# Calculated effective electron mass and band gap of crystals that contain potassium

For 9 crystals that contain potassium, we collect here the effective electron mass and band gap as calculated with rev-vdW-DF2 using VASP.

```
crystal	structure	electron mass (mₑ)	band gap (eV)
KAsO2	R-3m	0.37	0.6
K2CdCl2F2	P4/mmm	0.47	3.2
K2CdBr2F2	P4/mmm	0.41	2.8
KNaAlGaTe4	I222	0.27	0.8
KNaGa2Te4	I422	0.22	0.3
KScH2F2	R3m	6.87	3.4
KInBrCl	Amm2	0.37	1.6
K2TaNbO6	R3m	0.49	2.0
K2CdI2F2	P4/mmm	0.36	2.4
```

There is a general trend for the band gap to be larger where the effective electron mass is larger. Not every crystal follows this pattern. Compare K2TaNbO6 and K2CdBr2F2, whose effective electron mass values are 0.49 mₑ and 0.41 mₑ, respectively. Although the effective electron mass of K2TaNbO6 is larger, its band gap (2.0 eV) is smaller than that of K2CdBr2F2 (2.8 eV). For the series K2CdCl2F2 0.47 mₑ, K2CdBr2F2 0.41 mₑ, K2CdI2F2 0.36 mₑ, where only one element changes down a group, the effective electron mass goes down at every step. The largest effective electron mass in the table belongs to KScH2F2 (6.87 mₑ), and the smallest to KNaGa2Te4 (0.22 mₑ).

Not all of these crystals need be possible to make, and calculations of this kind cannot settle the question. Some exist only on paper.